Calculated mean nearest-neighbour distance and maximum atomic spin moment for crystals of space group P4/mmm

We use SIESTA to calculate, with AM05, the mean nearest-neighbour distance and maximum atomic spin moment of 16 crystals of space group P4/mmm. The table collects the results.

```
crystal    mean nearest-neighbour distance (Å)  max. spin moment of an atom (μB)
TiW                                       2.65                               0.0
Ba2TaRuO6                                 2.15                               0.7
CrInCN                                    2.23                               2.8
K2FeCuCl6                                 2.58                               3.6
K2FeCuBr6                                 2.74                               3.5
KCoF3                                     2.19                               2.6
Fe4Co3Ni                                  2.42                               2.7
Fe4Co3Pt                                  2.44                               2.8
Sr2ZrMnO6                                 2.10                               2.7
AgRu                                      2.62                               0.0
MnFe4Co3                                  2.41                               2.7
Fe4Co3Pd                                  2.44                               2.8
SrMnNO2                                   2.03                               1.9
SrFeNO2                                   2.03                               2.0
K2FeCuF6                                  2.16                               3.9
Ba2NbFeO6                                 2.14                               3.3
```

The 3 crystals that contain copper have a mean maximum atomic spin moment of 3.7 μB, while the others average 2.1 μB. Across the table, the maximum atomic spin moment and the mean nearest-neighbour distance vary without a clear pattern between them.